We calculated the density and maximum zone-centre phonon frequency without LO shift of 10 crystals that contain platinum with PBEsol, using the unnamed plane-wave code. The table collects the results. The mean atomic mass is read off the formula. It is not an output of the calculations.

```
crystal        structure  density (g/cm³)  mean atomic mass (u)  max. phonon at Γ, no LO shift (cm⁻¹)
Pt5Si3Ge2         P4/mmm             13.4                 120.5                                 323.4
Ti2Pt2SiGe         P-4m2              9.6                  97.8                                 338.9
LuPtSb      half-Heusler             12.2                 163.9                                 147.8
PtRu9              P-6m2             13.6                 110.5                                 274.3
AgAu2Pt3            Amm2             18.9                 181.2                                 182.8
TiAlPt2             P4mm             12.5                 116.3                                 313.0
PtO             P4_2/mmc             13.8                 105.5                                 634.1
Pt5Si3Ge2           C2/m             12.5                 120.5                                 387.3
Au2Pt               Immm             20.0                 196.3                                 143.0
Sr2AgPt              R3m              5.9                 119.5                                 173.5
```

Crystals with a higher maximum zone-centre phonon frequency without LO shift mostly have a lower mean atomic mass. PtRu9 and Pt5Si3Ge2 (C2/m) are one counterexample. The maximum zone-centre phonon frequency without LO shift of Pt5Si3Ge2 (C2/m) (387.3 cm⁻¹) is higher than that of PtRu9 (274.3 cm⁻¹), but the mean atomic mass of Pt5Si3Ge2 (C2/m) (120.5 u) is higher than that of PtRu9 (110.5 u). The maximum zone-centre phonon frequency without LO shift ranges from 143.0 cm⁻¹ for Au2Pt up to 634.1 cm⁻¹ for PtO.